This table records the band gap and volume per atom calculated for 8 crystals of space group R3m that contain germanium. VASP 6.6.1 was used with TPSS throughout.

| crystal | band gap (eV) | volume per atom (Å³) |
|---|---|---|
| SiGeSn2 | 0.000 | 28.7 |
| Si6Ge7Sn | 0.000 | 22.9 |
| SiGe3 | 0.333 | 22.8 |
| Si3Ge | 0.570 | 21.0 |
| GeC | 1.886 | 12.4 |
| Si4GePbN8 | 0.943 | 9.8 |
| HfSi4GeN8 | 1.579 | 9.5 |
| Si2GeN4 | 2.684 | 8.9 |

Of the crystals in the table, 3 contain nitrogen. Their band gap averaged 1.735 eV, whereas the others averaged 0.558 eV. Crystals with a larger volume per atom mostly had a smaller band gap. GeC and Si4GePbN8 went against this. With a volume per atom of 12.4 Å³, GeC exceeded Si4GePbN8, at 9.8 Å³, yet the band gap of GeC was 1.886 eV and thus larger than the 0.943 eV of Si4GePbN8.